This table contains 9 yttrium vacancies. For each, the defect formation energy and density of states near the Fermi level were calculated with PBEsol in Quantum ESPRESSO.

```
crystal  crystal structure                                      defect  defect formation energy (eV)  DOS within 0.4 eV of the Fermi level (states/eV per atom)
YNi2Si2             I4/mmm                 Y vacancy, cell of 24 atoms                           5.1                                                        0.6
YRu3B2              P6/mmm                 Y vacancy, cell of 35 atoms                           4.5                                                        0.8
LaYB4C4               P4/m                 Y vacancy, cell of 39 atoms                           4.0                                                        0.1
Y2MgGe2             P4/mbm                 Y vacancy, cell of 29 atoms                           3.8                                                        0.4
YSi2                P6/mmm                 Y vacancy, cell of 23 atoms                           3.5                                                        0.5
YScFe4               F-43m                 Y vacancy, cell of 23 atoms                           3.1                                                        1.0
Y3Si2F               P-4m2  Y vacancy (16-fold site), cell of 23 atoms                           2.5                                                        0.6
YRh2           cubic Laves                 Y vacancy, cell of 23 atoms                           1.1                                                        0.8
YGa3              P6_3/mmc                 Y vacancy, cell of 23 atoms                           0.9                                                        0.4
```

The defect formation energy and the density of states near the Fermi level appear unrelated in these data. In the table, the density of states near the Fermi level of the Y vacancy in YScFe4 (1.0 states/eV per atom) is the highest, and that of the Y vacancy in LaYB4C4 (0.1 states/eV per atom) the lowest.

Defect energies are given for neutral defects, with atoms exchanged with the pure elements.